For 15 crystals of space group I4_1/amd that contain oxygen, the band gaps were calculated with HSE06, using VASP. The results are collected in the table that follows. Before these calculations, the structures were relaxed with a different method, PBE. The mean atomic mass in the table is not a result of the calculations. It follows directly from the chemical formula.

```
crystal	mean atomic mass (u)	band gap (eV)
ZrSiO4	31	6.4
LaVO4	42	4.5
SnO2	50	2.9
NaLaO2	48	4.6
ZrTiO4	34	5.0
HfSiO4	45	7.1
SnSiO4	35	3.7
HfO2	70	6.1
ZrSnO4	46	4.1
LaAsO4	46	5.7
BiVO4	54	3.8
NaLuO2	57	6.0
GeO2	35	3.8
ZrO2	41	5.5
LiErO2	52	5.4
```

Knowing the band gap of one of these crystals says little about its mean atomic mass. For the 3 members of the table that contain tin, the mean band gap comes to 3.6 eV. The other crystals reach a mean of 5.3 eV.